### Computed effective electron mass, bulk modulus and mean nearest-neighbour distance of crystals of three elements

The following table gives calculated effective electron mass, bulk modulus and mean nearest-neighbour distance for 7 crystals of three elements. The calculations used PBEsol as implemented in VASP 6.6.1.

```
crystal,structure,electron mass (mₑ),bulk modulus (GPa),mean nearest-neighbour distance (Å)
CsZnAs,P-6m2,0.050,33.24,2.8876
Al6As5N,P31m,0.134,84.51,2.2232
ZnAl2Se4,I-4,0.185,42.69,2.4137
ZnBeTe2,Pmc2_1,0.314,55.06,2.4804
KHgS,C2/m,0.336,30.45,2.8249
In2PBr,Pmn2_1,0.355,28.14,2.6280
SrZrO3,Pnma,0.668,160.72,2.1756
```

The bulk modulus is highest for SrZrO3, with 160.72 GPa, and lowest for In2PBr, with 28.14 GPa. As the bulk modulus increases, the mean nearest-neighbour distance tends to decrease. One departure from the trend concerns CsZnAs and In2PBr. The bulk modulus is 33.24 GPa for CsZnAs and 28.14 GPa for In2PBr, while the mean nearest-neighbour distance is 2.8876 Å and 2.6280 Å respectively, so the mean nearest-neighbour distance of CsZnAs is larger.